Calculated shear modulus, transverse speed of sound, band gap and longitudinal speed of sound for crystals that contain arsenic

Using the unnamed code and the PBE method, we computed the shear modulus, transverse speed of sound, band gap and longitudinal speed of sound for 9 crystals that contain arsenic, and the table gathers them in one place.

| crystal | structure | shear modulus (GPa) | transverse speed of sound (km/s) | band gap (eV) | longitudinal speed of sound (km/s) |
|---|---|---|---|---|---|
| B4SbAs2P | Pmm2 | 118.4 | 4.9 | 0.68 | 7.5 |
| Al3As2P | P3m1 | 42.1 | 3.6 | 1.43 | 6.3 |
| Al4SbAs2P | Pmm2 | 38.1 | 3.3 | 0.77 | 5.7 |
| Ta2AsP | Pc | 111.0 | 3.1 | 0.00 | 5.4 |
| Al5GaSb2As4 | Cm | 35.7 | 3.0 | 1.01 | 5.1 |
| AlIn3As2P2 | R3m | 31.1 | 2.6 | 0.28 | 4.7 |
| Sn4AsP3 | Pm-3m | 36.8 | 2.5 | 0.00 | 4.5 |
| Al3In3Bi3AsP2 | Cm | 23.6 | 2.1 | 0.00 | 3.7 |
| Pd2BiAs | P-6m2 | 13.6 | 1.2 | 0.00 | 3.5 |

As a rule of thumb, the band gap follows the longitudinal speed of sound here. A crystal whose longitudinal speed of sound is higher mostly has a band gap that is larger. The tendency does not hold everywhere. Compared with Al5GaSb2As4, B4SbAs2P has a higher longitudinal speed of sound (7.5 km/s against 5.1 km/s) but a smaller band gap (0.68 eV against 1.01 eV). With PBE, calculated band gaps usually come out smaller than those found in measurements.